### Table of net spin moment per atom, volume per atom and band gap for crystals of space group Imm2 that contain oxygen

For 15 crystals of space group Imm2 that contain oxygen, the net spin moment per atom, volume per atom and band gap given here were calculated with PBEsol, using VASP. The mean atomic mass is included for comparison. It follows from the formula and was not calculated.

```
crystal,net moment per atom (μB),mean atomic mass (u),volume per atom (Å³),band gap (eV)
ZrFePbBiO6,0.50,65.9,14.02,0.6
TaNbCr2O8,0.50,42.2,10.72,0.6
NbV2WO8,0.35,42.2,10.68,0.0
BaSrRu2O6,0.34,52.3,12.37,0.0
KLaRu2O6,0.32,47.6,11.88,0.0
V2SiSnO8,0.17,31.4,9.83,0.0
HfTi2MoO8,0.17,41.5,11.07,0.0
Mg2Cu2SiGeO8,0.14,28.9,9.79,0.0
Zn3CuO4,0.12,40.5,11.22,0.0
Al2Co3GeO8,0.10,30.8,9.56,0.0
HfTi2VO8,0.08,37.8,10.69,0.0
Zr2TaRuO8,0.08,49.4,11.94,0.0
HfAl2Cu2SnO8,0.03,43.3,11.02,0.0
Zn2NiO3,0.00,39.6,11.56,0.0
Zn2CoO3,0.00,39.6,11.65,0.0
```

At 14.02 Å³, the volume per atom of ZrFePbBiO6 is the largest listed here. The smallest value, 9.56 Å³, is that of Al2Co3GeO8. Taken as a whole, the table shows a tendency for the volume per atom to be larger in crystals whose mean atomic mass is higher. TaNbCr2O8 goes against this trend. Its mean atomic mass is higher than that of Zn2NiO3, 42.2 u against 39.6 u. Yet its volume per atom is smaller, 10.72 Å³ against 11.56 Å³. Averaged over the 3 crystals that contain ruthenium, the volume per atom is 12.06 Å³, compared with 10.98 Å³ for the rest.